### Computed defect formation energy, maximum gap near the Fermi level and maximum shift of a host atom of selected hydrogen interstitials

The table lists the defect formation energy, maximum gap near the Fermi level and maximum shift of a host atom of 9 hydrogen interstitials, calculated with r2SCAN in the unnamed plane-wave code.

```
crystal     crystal structure                                                                      defect  defect formation energy (eV)  max. gap near the Fermi level (eV)  max. shift of a host atom (Å)
HfSiC2                 P6_3mc  H interstitial, +0.8% biaxial strain in the (0001) plane, cell of 33 atoms                          1.00                                 1.3                           0.85
Si11Sn                     R3                                            H interstitial, cell of 25 atoms                          1.66                                 0.3                           0.38
SiGe3Sn2N8                R3m                                            H interstitial, cell of 29 atoms                          1.70                                 1.9                           0.37
Sc2AlIn2N5                R3m                                            H interstitial, cell of 41 atoms                          2.29                                 2.2                           0.35
CrPb2O5                  C2/m                                            H interstitial, cell of 33 atoms                          0.13                                 1.1                           0.33
Al2O3                     R-3                                            H interstitial, cell of 71 atoms                          5.02                                 6.8                           0.32
Ba3P4                    Fdd2                                            H interstitial, cell of 29 atoms                          0.75                                 0.6                           0.23
GaInO3                    R32                                            H interstitial, cell of 41 atoms                          1.64                                 2.3                           0.21
GaBO3                    R-3c                                            H interstitial, cell of 41 atoms                          3.75                                 4.9                           0.15
```

At the ends of the range of the defect formation energy stand the H interstitial in Al2O3 (5.02 eV) and the H interstitial in CrPb2O5 (0.13 eV). On the whole, the maximum gap near the Fermi level is larger where the defect formation energy is higher, although the tendency is not strict.

The tendency does not hold for the H interstitial in Si11Sn compared with the H interstitial in HfSiC2. With defect formation energy values of 1.66 eV and 1.00 eV, their maximum gaps near the Fermi level are 0.3 eV and 1.3 eV, so the maximum gap near the Fermi level of the H interstitial in Si11Sn is smaller. The tendency is also broken by the H interstitial in SiGe3Sn2N8 and the H interstitial in GaInO3: the defect formation energy is higher for the H interstitial in SiGe3Sn2N8 (1.70 eV) than for the H interstitial in GaInO3 (1.64 eV), yet the maximum gap near the Fermi level of the H interstitial in SiGe3Sn2N8, 1.9 eV, is smaller than the 2.3 eV found for the H interstitial in GaInO3. All defects are taken as neutral. Their energies refer to exchange of atoms with the pure elements.